**Crystals that contain zinc: basal-plane phonon-limited resistivity at 300 K, c-axis Drude plasma energy and electron mean free path at 300 K**

Ran 17 crystals that contain zinc in the unnamed code with PBEsol. The table lists the resulting basal-plane phonon-limited resistivity at 300 K, c-axis Drude plasma energy and electron mean free path at 300 K.

| crystal | structure | basal-plane phonon-limited resistivity at 300 K (μΩ cm) | c-axis Drude plasma energy (eV) | electron mean free path at 300 K (nm) |
|---|---|---|---|---|
| SrZn5 | P6/mmm | 16.8 | 6.587 | 9.5 |
| Li3Zn2 | R-3m | 11.2 | 4.684 | 7.8 |
| Zn3Pt | P-6m2 | 10.3 | 8.004 | 11.1 |
| Ti3Zn2W | P4/mmm | 28.3 | 2.373 | 3.8 |
| LaZn5 | P6/mmm | 35.7 | 4.747 | 6.7 |
| Y3Mg2Zn | P-3m1 | 68.7 | 2.560 | 2.2 |
| ZnNiCu2 | P4/mmm | 3.1 | 4.378 | 30.5 |
| BaZnSi | P6_3/mmc | 54.2 | 1.460 | 6.5 |
| Y3Zn2Ag | P4/mmm | 54.3 | 2.767 | 3.1 |
| Y3Zn2Cu | P4/mmm | 64.4 | 3.129 | 2.5 |
| ZnPt | P4/mmm | 3.6 | 8.793 | 36.5 |
| NaZnGe | P4/nmm | 14.0 | 2.554 | 9.6 |
| ZnNi | P4/mmm | 4.9 | 7.908 | 27.6 |
| CaZn3Ga | I4mm | 12.9 | 7.129 | 8.4 |
| ZnCu | NiAs type | 4.0 | 9.333 | 20.5 |
| Y3Zn2Pd | P4/mmm | 35.1 | 2.679 | 4.0 |
| ZnPt | WC type | 6.8 | 8.883 | 14.8 |

C-axis Drude plasma energy runs from 1.460 eV for BaZnSi up to 9.333 eV for ZnCu. Where the c-axis Drude plasma energy is higher, the electron mean free path at 300 K is mostly longer as well.

Compare Zn3Pt and ZnNiCu2. Zn3Pt has the higher c-axis Drude plasma energy, 8.004 eV against 4.378 eV. But its electron mean free path at 300 K is shorter, 11.1 nm against 30.5 nm. ZnPt (P4/mmm) and ZnPt (WC type) have nearly the same c-axis Drude plasma energy (8.793 eV and 8.883 eV). Their electron mean free paths at 300 K differ clearly: 36.5 nm and 14.8 nm.